The table listed the minimum optical phonon frequency and density of 17 crystals of space group P-4m2, calculated with SevenNet-l3i5 in SevenNet.

```
crystal	min. optical phonon at Γ (cm⁻¹)	density (g/cm³)
Fe3Co3Pt2	-58.8	12.28
NbCo3Cu3Os	63.8	10.87
TiFeNi3Pd3	86.7	9.40
Mn2AgPdAs2	34.5	7.88
HfTi2TaO8	-128.5	7.61
HfTiN2F2	-143.2	7.34
Gd2MnFeSi2	98.5	7.29
Bi2SCl2O	-88.6	6.62
YNbO4	-203.9	5.78
Zn3Sn2PbP6	44.4	4.79
GaAlN2	245.2	4.64
Ga4AsP3	74.7	4.32
Li4Ti2SiPbO10	-107.1	4.10
AlGaIn2P4	68.2	3.97
KNaZrN2	73.4	3.00
MgZnS2	102.1	2.95
Na2Ge2Br3Cl3	-155.7	2.90
```

In these data, the density did not follow the minimum optical phonon frequency in any recognisable way.

Where the table gave a negative phonon frequency, that frequency was imaginary, and the structure was therefore not stable in this form.